### Calculated volume per atom, formation energy and density for crystals of space group R3m that contain arsenic

We calculated the volume per atom, formation energy and density of 11 crystals of space group R3m that contain arsenic with r2SCAN+D3(BJ). The calculations were run in the unnamed plane-wave code, and the results are collected in the table below.

```
crystal     volume per atom (Å³)  formation energy (eV/atom)  density (g/cm³)
BiAsTe2S                    28.0                     −0.0806             6.78
AlGa3InAs5                  23.6                     −0.4395             5.12
Al3Ga2As5                   22.5                     −0.5387             4.39
Ga2In3As5                   25.8                     −0.3676             5.52
K4CdAsP                     36.2                     −0.5075             2.45
AlInBiAs                    29.8                     −0.1958             5.94
In2AsP                      26.7                     −0.3586             5.21
Al2AsP                      21.4                     −0.6585             3.10
Cs4CdAsP                    45.9                     −0.5076             3.88
Rb4CdAsP                    40.8                     −0.4844             3.26
GaAsTeSe2                   23.9                     −0.2858             5.99
```

As a rule, crystals with a higher formation energy also have a higher density, though the tendency is not strict. Compare K4CdAsP with Al3Ga2As5: the formation energy of K4CdAsP is higher (−0.5075 eV/atom against −0.5387 eV/atom), while its density is lower (2.45 g/cm³ against 4.39 g/cm³). This runs against the tendency. The series K4CdAsP −0.5075 eV/atom, Rb4CdAsP −0.4844 eV/atom, Cs4CdAsP −0.5076 eV/atom replaces one element by the next member of its group at each step. The formation energy does not move the same way throughout.